**Calculated density and volume per atom of crystals that contain titanium**

The table lists density and volume per atom for 9 crystals that contain titanium, calculated with TPSS in VASP. The formula alone fixes the mean atomic mass, so no calculation enters that column.

| crystal | density (g/cm³) | volume per atom (Å³) | mean atomic mass (u) |
|---|---|---|---|
| Ti3Al6CuPt2 (Imm2) | 7.0 | 15.02 | 63.3 |
| Ba2ZrTiO6 (Fm-3m) | 6.1 | 13.83 | 51.0 |
| TiWSi4 (Amm2) | 6.9 | 13.79 | 57.3 |
| Sr2ZrTiO6 (Fm-3m) | 5.2 | 13.22 | 41.0 |
| Sr2HfTiO6 (P4/mmm) | 6.3 | 13.13 | 49.8 |
| PbTiO3 (cubic perovskite) | 8.2 | 12.23 | 60.6 |
| SrCaTi2O6 (I-42m) | 4.5 | 11.73 | 31.9 |
| CaTiO3 (cubic perovskite) | 3.9 | 11.65 | 27.2 |
| TiMoN2 (P312) | 7.2 | 9.87 | 43.0 |

At the top in volume per atom stands Ti3Al6CuPt2 with 15.02 Å³, at the bottom TiMoN2 with 9.87 Å³. Sorting by mean atomic mass roughly sorts by volume per atom too: the higher the mean atomic mass, the larger the volume per atom, on the whole. Exceptions exist, among them PbTiO3 and Ba2ZrTiO6. The mean atomic mass of PbTiO3 is higher (60.6 u versus 51.0 u), while its volume per atom is smaller (12.23 Å³ versus 13.83 Å³). TiMoN2 and SrCaTi2O6 likewise go against the tendency. The mean atomic mass of TiMoN2 is higher (43.0 u against 31.9 u), while its volume per atom is smaller (9.87 Å³ against 11.73 Å³ for SrCaTi2O6).